Density of states near the Fermi level, mean nearest-neighbour distance and density of crystals of space group R3m that contain nitrogen

The table lists the density of states near the Fermi level, mean nearest-neighbour distance and density of 7 crystals of space group R3m that contain nitrogen. All values were calculated with LDA in the unnamed plane-wave code.

| crystal | DOS within 0.2 eV of the Fermi level (states/eV per atom) | mean nearest-neighbour distance (Å) | density (g/cm³) |
|---|---|---|---|
| ZrWSiN | 0.6 | 2.25 | 9.591 |
| ZrTaSiN | 0.4 | 2.29 | 9.249 |
| ZrRuSiN | 0.8 | 2.21 | 7.118 |
| ZrNbSiN | 0.4 | 2.30 | 6.623 |
| In4As3N | 0.1 | 2.43 | 6.030 |
| ZrVSiN | 0.6 | 2.20 | 5.931 |
| ZrTiSiN | 0.5 | 2.26 | 5.577 |

At the top of the range in density stands ZrWSiN, with 9.591 g/cm³. At the bottom stands ZrTiSiN, with 5.577 g/cm³. Between density and density of states near the Fermi level, no clear connection appears in this table. A close pair in density is formed by In4As3N and ZrVSiN, with 6.030 g/cm³ and 5.931 g/cm³. In density of states near the Fermi level they are clearly apart: 0.1 states/eV per atom and 0.6 states/eV per atom.